Crystals that contain oxygen: refractive index and shear modulus

This table contains 13 crystals that contain oxygen with their refractive index and shear modulus, calculated with PBEsol in VASP.

```
crystal             long-wavelength refractive index  shear modulus (GPa)
Ba2ZrTiO6 (P4mm)                                2.32                93.87
LaNbSi2O8 (I-4m2)                               2.15                67.76
Li4H8Br3ClO4 (Pm)                               1.73                15.98
SiGe2SnO8 (C2)                                  1.72                19.17
MgAl4HgO8 (F-43m)                               1.93                72.56
VAlO4 (Cmcm)                                    2.04                70.18
Si3SnO8 (Immm)                                  1.93               149.41
Si3SnO8 (P2)                                    1.96               151.84
LuAl2InO6 (R3)                                  2.03               100.05
Cs2O (R-3m)                                     2.16                 3.31
YTaSiGeO8 (I-4m2)                               2.08                87.21
HfGeO4 (Pmn2_1)                                 2.17               114.05
Ba2TiSnO6 (P4/mmm)                              2.34               104.86
```

Shear modulus ranges from 3.31 GPa for Cs2O to 151.84 GPa for Si3SnO8 (P2). No clear dependence of refractive index on shear modulus is apparent in these data.